For 10 crystals that contain aluminium, the volume per atom and density were computed with PBE in VASP 6.6.1, and the results appear in the table. The column of mean atomic masses derived from the formulas, not from the calculations.

```
crystal            volume per atom (Å³)  density (g/cm³)  mean atomic mass (u)
TaAlO3 (P6_3/mmc)                 10.51              8.1                 51.19
LuAl3N4 (Pm-3m)                   10.18              6.4                 38.99
PrAlF (P4/mmm)                    24.25              4.3                 62.30
TiAl (Pmma)                       16.27              3.8                 37.42
Al4RuGe (I4/mmm)                  18.00              4.3                 46.94
Ti3Al (R-3m)                      16.55              4.3                 42.65
Sr2AlO (P4/mmm)                   28.06              3.2                 54.56
Al3Ni2 (P4/mbm)                   13.31              4.9                 39.67
AlIn5N6 (P-3m1)                   12.27              7.7                 57.09
Ti2Al3N5 (R-3m)                    8.94              4.6                 24.67
```

No crystal in the table exceeded the volume per atom of Sr2AlO, which came to 28.06 Å³, and none fell below the 8.94 Å³ of Ti2Al3N5. Where the volume per atom was larger, the density was usually lower. Not every pair followed this tendency. AlIn5N6 had the larger volume per atom (12.27 Å³ against 8.94 Å³ for Ti2Al3N5), yet its density was higher: 7.7 g/cm³ against 4.6 g/cm³. The higher density of AlIn5N6 came entirely from the weight of its atoms. They averaged 57.09 u, while those of Ti2Al3N5 averaged 24.67 u. That difference outweighed the larger volume per atom of AlIn5N6, because density is mean atomic mass divided by volume per atom. The comparison of PrAlF with TiAl turned up a further case. The volume per atom of PrAlF was larger (24.25 Å³ versus 16.27 Å³), and yet the density of PrAlF was higher (4.3 g/cm³ versus 3.8 g/cm³). At first sight PrAlF might have been expected to be the lighter material, since each of its atoms occupied more space than in TiAl. Its atoms, however, averaged 62.30 u against 37.42 u. With density equal to mean atomic mass over volume per atom, that settled the matter in favour of PrAlF.